Computed effective hole mass and formation energy for crystals of three elements

Listed below are the effective hole mass and formation energy of 16 crystals of three elements. All values are calculated, with PBEsol as the method and VASP 6.6.1 as the program.

| crystal | hole mass (mₑ) | formation energy (eV/atom) |
|---|---|---|
| Na2Ti3Cl8 (R3m) | 4.328 | -1.643 |
| PbS2O5 (P2_1/c) | 1.549 | -1.276 |
| LaAlO3 (I4/mcm) | 1.363 | -3.454 |
| CsAu2Br3 (Cmcm) | 0.903 | -0.660 |
| Cs2RbI3 (P-3m1) | 0.851 | -1.672 |
| In3SbS3 (R3c) | 0.703 | -0.358 |
| PtSnS4 (Imma) | 0.633 | -0.447 |
| AlGaS3 (R-3) | 0.607 | -0.834 |
| Mg3Se2S (P3m1) | 0.575 | -1.273 |
| LiGaS2 (P-3m1) | 0.519 | -0.927 |
| YInS2 (R3m) | 0.294 | -1.412 |
| Al4As3P (R3m) | 0.264 | -0.463 |
| ZnGa2Se4 (I-4) | 0.262 | -0.616 |
| Al4BAs5 (Imm2) | 0.213 | -0.258 |
| Ga6AsP5 (Cm) | 0.187 | -0.386 |
| In5AsP4 (I-4) | 0.078 | -0.200 |

Among all entries, the effective hole mass is largest for Na2Ti3Cl8, with 4.328 mₑ, and smallest for In5AsP4, with 0.078 mₑ. The table shows a tendency for the effective hole mass to decrease as the formation energy increases, though not without exceptions. The comparison of CsAu2Br3 with YInS2 runs against this tendency. Although the formation energy of CsAu2Br3 is higher, at -0.660 eV/atom compared with -1.412 eV/atom, its effective hole mass of 0.903 mₑ is larger than the 0.294 mₑ of YInS2. Another exception concerns In3SbS3 and LiGaS2. With a formation energy of -0.358 eV/atom, In3SbS3 exceeds LiGaS2 (-0.927 eV/atom) in this respect, but its effective hole mass (0.703 mₑ) is larger than that of LiGaS2 (0.519 mₑ). For Na2Ti3Cl8 and Cs2RbI3, the formation energies agree closely, at -1.643 eV/atom and -1.672 eV/atom, whereas the effective hole masses, 4.328 mₑ and 0.851 mₑ, are clearly distinct.